# Calculated minimum direct gap, electron affinity and ionisation energy for a set of films with (010) faces

The minimum direct gap, electron affinity and ionisation energy shown below for 7 films with (010) faces were calculated with RPBE, with every run done in GPAW 26.7.0. Before these calculations, all structures were relaxed with a different method, PBE.

<table>
<tr><th>crystal</th><th>crystal structure</th><th>film</th><th>minimum direct gap (eV)</th><th>electron affinity (eV)</th><th>ionisation energy (eV)</th></tr>
<tr><td>SnSiO4(010)</td><td>Cmmm</td><td>6.5 Å</td><td>1.658</td><td>5.7</td><td>7.37</td></tr>
<tr><td>ZrHfO4(010)</td><td>Pmmn</td><td>3.6 Å</td><td>3.822</td><td>2.3</td><td>6.08</td></tr>
<tr><td>ZnSiN2(010)</td><td>Pna2_1</td><td>9.5 Å</td><td>2.658</td><td>3.5</td><td>5.94</td></tr>
<tr><td>Al2Ga2AsP3(010)</td><td>Cm</td><td>7.8 Å</td><td>1.935</td><td>3.8</td><td>5.55</td></tr>
<tr><td>Al5GaAs4P2(010)</td><td>Cm</td><td>6.0 Å</td><td>0.366</td><td>4.8</td><td>5.12</td></tr>
<tr><td>Ge3TeSeS(010)</td><td>Cm</td><td>6.0 Å</td><td>1.031</td><td>4.1</td><td>4.97</td></tr>
<tr><td>HfO2(010)</td><td>P2_1/c</td><td>7.8 Å</td><td>1.773</td><td>1.9</td><td>3.64</td></tr>
</table>

Of all the crystals in the table, ZrHfO4(010) has the largest minimum direct gap (3.822 eV) and Al5GaAs4P2(010) has the smallest minimum direct gap (0.366 eV). On the whole, the larger the minimum direct gap, the smaller the electron affinity. The trend has exceptions. ZnSiN2(010) has a larger minimum direct gap than HfO2(010) (2.658 eV against 1.773 eV), yet its electron affinity, 3.5 eV, is larger than that of HfO2(010), 1.9 eV.